Point defects in crystals that contain arsenic and their calculated change in volume per atom and distance to the site's neighbours

For 12 point defects in crystals that contain arsenic, the change in volume per atom and distance to the site's neighbours given below were obtained from LDA calculations performed in the unnamed plane-wave code.

```json
[
  {"crystal": "Ga5AsP2N2", "crystal structure": "R3m", "defect": "Si-doped, cell of 30 atoms", "change in volume (%)": 3.481, "mean distance to neighbours (Å)": 2.3640},
  {"crystal": "Al2Ga2As3P", "crystal structure": "R3m", "defect": "Zn-doped, cell of 32 atoms", "change in volume (%)": -0.276, "mean distance to neighbours (Å)": 2.3756},
  {"crystal": "Ga2AsP", "crystal structure": "R3m", "defect": "S-doped, cell of 32 atoms", "change in volume (%)": 0.426, "mean distance to neighbours (Å)": 2.4291},
  {"crystal": "Al3Ga3Sb5As", "crystal structure": "Cm", "defect": "Ge-doped, cell of 24 atoms", "change in volume (%)": -2.068, "mean distance to neighbours (Å)": 2.4317},
  {"crystal": "Al2AsP", "crystal structure": "P3m1", "defect": "Se-doped, cell of 48 atoms", "change in volume (%)": 0.182, "mean distance to neighbours (Å)": 2.5146},
  {"crystal": "GaInAs2", "crystal structure": "P3m1", "defect": "Cd-doped, cell of 32 atoms", "change in volume (%)": -0.563, "mean distance to neighbours (Å)": 2.5422},
  {"crystal": "Nb4AsP3", "crystal structure": "Cm", "defect": "Ge-doped, +1% biaxial strain in the (001) plane, cell of 24 atoms", "change in volume (%)": 0.657, "mean distance to neighbours (Å)": 2.5766},
  {"crystal": "Ga2BiAs", "crystal structure": "R3m", "defect": "Sb-doped, cell of 52 atoms", "change in volume (%)": 0.794, "mean distance to neighbours (Å)": 2.6460},
  {"crystal": "LaPd2As2", "crystal structure": "I4/mmm", "defect": "Cd-doped, cell of 25 atoms", "change in volume (%)": 1.843, "mean distance to neighbours (Å)": 2.6617},
  {"crystal": "GaInSbAs", "crystal structure": "R3m", "defect": "Cd-doped, cell of 28 atoms", "change in volume (%)": 0.205, "mean distance to neighbours (Å)": 2.6732},
  {"crystal": "AlGaInAs3", "crystal structure": "Cm", "defect": "Pb-doped, cell of 36 atoms", "change in volume (%)": 2.440, "mean distance to neighbours (Å)": 2.7187},
  {"crystal": "CaMn2AsP", "crystal structure": "P3m1", "defect": "Cd-doped, cell of 30 atoms", "change in volume (%)": -1.474, "mean distance to neighbours (Å)": 2.8035}
]
```

Among the entries, the largest change in volume per atom belongs to Si-doped Ga5AsP2N2, at 3.481 %, and the smallest to Ge-doped Al3Ga3Sb5As, at -2.068 %. Sorting the crystals by distance to the site's neighbours does not produce any clear ordering in change in volume per atom.